The table below lists 10 films with (11-20) faces with their work function, surface energy and density of states near the Fermi level, all calculated with PBEsol in VASP.

```
crystal	crystal structure	film	work function (eV)	surface energy (J/m²)	DOS within 0.2 eV of the Fermi level (states/eV per atom)
Hf2HC(11-20)	R-3m	6.5 Å	3.50	2.977	0.7
NbVC2(11-20)	P-6m2	9.1 Å	3.91	3.188	0.6
SnC(11-20)	R-3m	7.1 Å	4.08	0.541	0.2
HfWCN(11-20)	P3m1	5.9 Å	4.15	3.041	0.5
WMoC(11-20)	P3m1	4.5 Å	4.16	3.493	0.9
HfTaSi2(11-20)	R-3m	3.7 Å	4.34	1.982	0.5
GaBSbN(11-20)	P3m1	8.6 Å	4.34	0.208	0.1
W2MoN3(11-20)	P-6m2	8.5 Å	4.51	2.120	0.5
VSiC2(11-20)	R3m	9.2 Å	4.52	2.324	0.4
Al5NiCuPt2(11-20)	P3m1	4.0 Å	4.52	1.440	0.5
```

For the density of states near the Fermi level, the range runs from 0.1 states/eV per atom for GaBSbN(11-20) up to 0.9 states/eV per atom for WMoC(11-20). Broadly speaking, the crystals whose surface energy is higher are also the ones whose density of states near the Fermi level is higher. One exception is VSiC2(11-20) compared with Al5NiCuPt2(11-20): VSiC2(11-20) has the higher surface energy of the two (2.324 J/m² against 1.440 J/m²), yet its density of states near the Fermi level is lower (0.4 states/eV per atom against 0.5 states/eV per atom). The mean density of states near the Fermi level is 0.6 states/eV per atom for the group of 3 crystals that contain tungsten, against 0.4 states/eV per atom outside that group.